**Calculated density and volume per atom of crystals of space group R3m**

We calculated the density and volume per atom of 12 crystals of space group R3m with PBEsol, using Quantum ESPRESSO. The results are collected in the table. The mean atomic mass in the table is not a result of the calculations. It follows directly from the formula.

| crystal | density (g/cm³) | mean atomic mass (u) | volume per atom (Å³) |
|---|---|---|---|
| Al4GaP5 | 2.71 | 33.25 | 20.373 |
| TiSi3C4 | 3.42 | 22.52 | 10.943 |
| ZnGaAsS | 4.78 | 60.52 | 21.023 |
| Cd5TeSeS3 | 5.27 | 86.48 | 27.248 |
| SrLi3AuSb2 | 6.00 | 78.42 | 21.700 |
| GaInSbN | 6.23 | 80.08 | 21.355 |
| In5B2N7 | 6.49 | 49.55 | 12.677 |
| Cd4Hg4Te3Se4S | 6.79 | 123.92 | 30.322 |
| Zr3VC2N2 | 6.90 | 47.08 | 11.337 |
| Cd2SnPb2Te5 | 7.70 | 139.59 | 30.089 |
| BiP | 8.04 | 119.98 | 24.776 |
| HfTi2Nb2N5 | 8.62 | 53.01 | 10.213 |

If one sorts the crystals by mean atomic mass, the volume per atom mostly increases along with it: a higher mean atomic mass tends to come with a larger volume per atom. Compare HfTi2Nb2N5 with Al4GaP5. The mean atomic mass of HfTi2Nb2N5 is higher (53.01 u against 33.25 u), while its volume per atom is smaller (10.213 Å³ against 20.373 Å³), contrary to the tendency. The largest volume per atom in the table belongs to Cd4Hg4Te3Se4S, at 30.322 Å³. The smallest belongs to HfTi2Nb2N5, at 10.213 Å³. The 3 crystals that contain cadmium have a mean volume per atom of 29.220 Å³. For the others, the mean is 17.155 Å³.